# Results for crystals that contain silicon: minimum direct gaps

The table lists the minimum direct gaps of 8 crystals that contain silicon, calculated with G0W0@PBEsol in VASP. All calculations start from structures relaxed with r2SCAN. Only the mean atomic mass is not a calculated value. It is derived from the formula.

| crystal | structure | mean atomic mass (u) | minimum direct gap (eV) |
|---|---|---|---|
| TaIrSi | half-Heusler | 134 | 1.98 |
| ZnCu2SiSeS3 | Cm | 49 | 1.82 |
| SiSe2 | C222_1 | 62 | 3.07 |
| Si5Ge | P3m1 | 36 | 1.39 |
| Si11Ge | Cm | 32 | 1.07 |
| Si5Ge3 | Cmm2 | 45 | 0.74 |
| SiS2 | C222_1 | 31 | 4.09 |
| Si7Ge | Cm | 34 | 1.32 |

At the two ends of the minimum direct gap range are SiS2, with 4.09 eV, and Si5Ge3, with 0.74 eV. The minimum direct gap and the mean atomic mass show no clear relation in this table. Averaged over the 4 crystals that contain germanium, the minimum direct gap is 1.13 eV. For the rest it is 2.74 eV.